Maximum atomic spin moment and maximum gap near the Fermi level of point defects in crystals that contain germanium

The table lists the calculated maximum atomic spin moment and maximum gap near the Fermi level of 6 point defects in crystals that contain germanium, obtained with HSE06 in VASP 6.6.1. Structural relaxation preceded the calculations and was done with rev-vdW-DF2.

```json
[
  {"crystal": "GeSb2Se4", "crystal structure": "–", "defect": "6.25% As, sheet", "max. spin moment of an atom (μB)": 0.1, "max. gap near the Fermi level (eV)": 0.2},
  {"crystal": "GeSnS4", "crystal structure": "P-3m1", "defect": "P-doped, cell of 24 atoms", "max. spin moment of an atom (μB)": 0.3, "max. gap near the Fermi level (eV)": 0.5},
  {"crystal": "Ge4Se3S", "crystal structure": "Pm", "defect": "12.5% Al", "max. spin moment of an atom (μB)": 0.2, "max. gap near the Fermi level (eV)": 0.3},
  {"crystal": "GeIBr", "crystal structure": "P3m1", "defect": "I vacancy, cell of 26 atoms", "max. spin moment of an atom (μB)": 0.1, "max. gap near the Fermi level (eV)": 1.4},
  {"crystal": "Sc2Ge2Te5", "crystal structure": "P-3m1", "defect": "H interstitial, cell of 37 atoms", "max. spin moment of an atom (μB)": 0.3, "max. gap near the Fermi level (eV)": 0.9},
  {"crystal": "GeBi4Te7", "crystal structure": "P-3m1", "defect": "Ge interstitial, cell of 37 atoms", "max. spin moment of an atom (μB)": 0.0, "max. gap near the Fermi level (eV)": 0.6}
]
```

The largest maximum gap near the Fermi level, 1.4 eV, belongs to the I vacancy in GeIBr, the smallest, 0.2 eV, to GeSb2Se4 with 6.25% As. The maximum gap near the Fermi level of these crystals shows no clear dependence on their maximum atomic spin moment.